# Crystals that contain silver: Fermi velocity, mean nearest-neighbour distance and density

Below are the Fermi velocity, mean nearest-neighbour distance and density of 13 crystals that contain silver. They were calculated with PBEsol. The program was Quantum ESPRESSO 7.5. The column for mean atomic mass needs no calculation. It is taken from the chemical formula.

| crystal | mean Fermi velocity (×10⁵ m/s) | mean nearest-neighbour distance (Å) | mean atomic mass (u) | density (g/cm³) |
|---|---|---|---|---|
| AgRu3 (Cmmm) | 3.53 | 2.6966 | 102.8 | 12.165 |
| Ag3Sn (Imm2) | 10.39 | 2.8794 | 110.6 | 10.133 |
| GaAgTe2 (R-3m) | 7.29 | 2.8728 | 108.2 | 7.529 |
| Co2CuAg (P-6m2) | 3.11 | 2.5188 | 72.3 | 9.698 |
| AgRe2 (Fmmm) | 6.58 | 2.6139 | 160.1 | 17.142 |
| TaCo2Ag (P4/mmm) | 4.17 | 2.5916 | 101.7 | 12.889 |
| InCuAg (I4mm) | 11.84 | 2.7243 | 95.4 | 9.690 |
| ZnGaAgPt (F-43m) | 10.17 | 2.6968 | 109.5 | 12.045 |
| InAg (R-3m) | 12.14 | 2.9386 | 111.3 | 9.248 |
| Zn2CdAg (Heusler) | 15.69 | 2.7511 | 87.8 | 9.092 |
| LiAgSe (P4/mmm) | 4.99 | 2.5140 | 64.6 | 4.676 |
| In2AgN (P4/mmm) | 3.82 | 2.2403 | 87.9 | 6.131 |
| TaAgRu2 (Heusler) | 3.04 | 2.6959 | 122.7 | 13.512 |

Among these crystals, the mean nearest-neighbour distance is largest for InAg (2.9386 Å). It is smallest for In2AgN (2.2403 Å). As a rule, a higher Fermi velocity goes with a larger mean nearest-neighbour distance in this table. Compare LiAgSe with TaAgRu2. The Fermi velocity is higher for LiAgSe (4.99 ×10⁵ m/s against 3.04 ×10⁵ m/s). The mean nearest-neighbour distance is smaller for LiAgSe (2.5140 Å against 2.6959 Å). This runs against the tendency.